# Comparing density and mean nearest-neighbour distance among crystals that contain mercury

Using VASP with PBE+D3(BJ), the density and mean nearest-neighbour distance were calculated for 9 crystals that contain mercury, and the results are gathered in the table. The mean atomic mass is not a calculated result but follows directly from the chemical formula.

```
crystal           density (g/cm³)  mean nearest-neighbour distance (Å)  mean atomic mass (u)
MgHgO10 (C2/m)                4.0                                 1.52                 32.07
Hg2GeO4 (Fddd)                8.5                                 1.87                 76.83
CaHg2SnO5 (P3m1)              8.7                                 2.29                 71.11
HgSCl (P2_1/m)                5.9                                 2.37                 89.37
KHg3O2 (Pmma)                 7.0                                 2.38                112.14
CuHgCl4 (P-4m2)               4.4                                 2.39                 67.66
Hg2IO (C2/c)                  8.7                                 2.39                136.02
ZnHgSe2 (P-6m2)               6.7                                 2.47                105.98
Hg6BiP (P-6m2)               12.5                                 3.07                180.44
```

Looking down the table, the crystals with a higher mean atomic mass mostly show a higher density as well. ZnHgSe2 does not fit this tendency: its mean atomic mass is higher than that of CaHg2SnO5 (105.98 u against 71.11 u), yet its density is lower (6.7 g/cm³ against 8.7 g/cm³).

Although the atoms of ZnHgSe2 are heavier than those of CaHg2SnO5, ZnHgSe2 is less dense. Its volume per atom of 26.40 Å³, compared with 13.61 Å³ for CaHg2SnO5, explains this fully, because density is mean atomic mass over volume per atom. Of all entries, Hg6BiP shows the highest density, 12.5 g/cm³, and MgHgO10 the lowest, 4.0 g/cm³.